Calculated lattice parameter a and density of crystals of space group Pm-3m that contain nitrogen

In this section I turn to 9 crystals of space group Pm-3m that contain nitrogen. Their lattice parameter a and density, as listed below, come from calculations with AM05 that I carried out in VASP 6.6.1. The column of mean atomic masses stands apart from the others: its values follow from the composition alone.

| crystal | mean atomic mass (u) | a (Å) | density (g/cm³) |
|---|---|---|---|
| Ti4C3N | 30 | 4.2654 | 5.2 |
| Ti4CN3 | 31 | 4.2215 | 5.4 |
| TiCr3N4 | 32 | 4.1164 | 6.2 |
| Zr3TiN4 | 47 | 4.4826 | 7.0 |
| Ca3SbN | 51 | 4.8167 | 3.8 |
| LaY3N4 | 58 | 4.9675 | 6.3 |
| CdNi3N | 60 | 3.7971 | 9.2 |
| La3YN4 | 70 | 5.1605 | 6.8 |
| Hf3TiN4 | 80 | 4.4308 | 12.2 |

No crystal in the table exceeds Hf3TiN4 in density (12.2 g/cm³), and none falls below Ca3SbN (3.8 g/cm³). By and large, mean atomic mass and density move in the same direction in this table. I note an exception in Ca3SbN and Ti4CN3. Although Ca3SbN has a higher mean atomic mass (51 u) than Ti4CN3 (31 u), its density of 3.8 g/cm³ is lower than the 5.4 g/cm³ found for Ti4CN3. The lower density of Ca3SbN compared with Ti4CN3 comes entirely from the space its atoms occupy. Its volume per atom is 22.3 Å³, whereas that of Ti4CN3 is 9.4 Å³, and this outweighs the heavier atoms of Ca3SbN.